Below are 13 crystals that contain lutetium. For each, the table gives bulk modulus, elastic constant C44 and volume per atom, calculated with SevenNet-l3i5 in SevenNet 0.13.0.

| crystal | structure | bulk modulus (GPa) | C44 (GPa) | volume per atom (Å³) |
|---|---|---|---|---|
| Li2Lu | cubic Laves | 30.0 | 17 | 22.2 |
| LaLuSO2 | P3m1 | 44.4 | 13 | 21.6 |
| Lu4Zn2CuIr | R-3m | 83.6 | 23 | 20.2 |
| LuS | rock salt | 98.6 | 15 | 19.5 |
| LuY2ScO6 | P-6m2 | 145.9 | 73 | 14.4 |
| Lu2Zr2O7 | Fd-3m | 166.1 | 72 | 13.0 |
| Lu2GaInO6 | R3 | 160.4 | 63 | 12.6 |
| LaLuAl2O6 | P-3m1 | 161.5 | 115 | 12.5 |
| LuCo4P2 | P4_2/mnm | 192.7 | 88 | 12.4 |
| Lu2AlGaO6 | R3 | 177.4 | 75 | 11.4 |
| LuNbSi2O8 | I-4m2 | 214.6 | 85 | 11.1 |
| LuTaSi2O8 | I-4m2 | 220.0 | 92 | 11.0 |
| LuGa3O6 | R3 | 169.7 | 61 | 10.9 |

- Bulk modulus and elastic constant C44 tend to move together. Where the bulk modulus is higher, the elastic constant C44 is mostly higher.
- One exception is Lu2AlGaO6 compared with LaLuAl2O6. The bulk modulus of Lu2AlGaO6 is higher (177.4 GPa against 161.5 GPa). Its elastic constant C44, 75 GPa, is still lower than the 115 GPa of LaLuAl2O6.
- Another case goes against the trend. Compare LuGa3O6 with LuY2ScO6. For bulk modulus, LuGa3O6 leads with 169.7 GPa, while LuY2ScO6 has 145.9 GPa. For elastic constant C44, the order does not follow: LuGa3O6 has 61 GPa, LuY2ScO6 has 73 GPa, so the value for LuGa3O6 is lower.
- LaLuAl2O6 has the highest elastic constant C44 in the table, at 115 GPa. LaLuSO2 has the lowest elastic constant C44, at 13 GPa.
- The 9 crystals that contain oxygen have a mean elastic constant C44 of 72 GPa. The others average 36 GPa.
- Compare Lu2GaInO6 with LaLuAl2O6. Their bulk modulus values, 160.4 GPa and 161.5 GPa, nearly match. Their elastic constant C44 values, 63 GPa and 115 GPa, clearly do not.

These results say nothing about whether the crystals can all be made. Some are known only on paper.